### A table of maximum zone-centre phonon frequency without LO shift, mean nearest-neighbour distance and effective electron mass for crystals of space group C2/c

Below are 15 crystals of space group C2/c with their maximum zone-centre phonon frequency without LO shift, mean nearest-neighbour distance and effective electron mass, calculated with PBEsol using the unnamed code.

| crystal | max. phonon at Γ, no LO shift (cm⁻¹) | mean nearest-neighbour distance (Å) | electron mass (mₑ) |
|---|---|---|---|
| MgTeH2O5 | 3094 | 1.552 | 0.512 |
| LuBiO4 | 619 | 2.093 | 0.244 |
| CaCdSi2O6 | 1036 | 1.747 | 0.417 |
| KAgSiO3 | 969 | 1.885 | 0.426 |
| NaMgAlS3 | 540 | 2.334 | 0.250 |
| NaMgGaO3 | 737 | 1.934 | 0.315 |
| LaBiO4 | 605 | 2.129 | 0.369 |
| Sr3Si2As4 | 464 | 2.603 | 0.408 |
| AlInS2 | 494 | 2.432 | 0.190 |
| NaMgAlSe3 | 438 | 2.465 | 0.166 |
| VAg3O4 | 808 | 1.895 | 1.272 |
| ThTi2O6 | 721 | 1.952 | 2.742 |
| CaZnSi2O6 | 1023 | 1.735 | 0.403 |
| NaMgAlO3 | 889 | 1.883 | 0.340 |
| Sr2ScTaO6 | 826 | 2.114 | 0.672 |

On the whole, the mean nearest-neighbour distance drops as the maximum zone-centre phonon frequency without LO shift rises, though not in every case. The tendency does not hold for Sr2ScTaO6 and NaMgGaO3. With 826 cm⁻¹, Sr2ScTaO6 has a higher maximum zone-centre phonon frequency without LO shift than NaMgGaO3 (737 cm⁻¹), while its mean nearest-neighbour distance, 2.114 Å, is larger than that of NaMgGaO3 (1.934 Å). Swapping one element for the next one down its group lowers the maximum zone-centre phonon frequency without LO shift each time: NaMgAlO3 889 cm⁻¹, NaMgAlS3 540 cm⁻¹, NaMgAlSe3 438 cm⁻¹.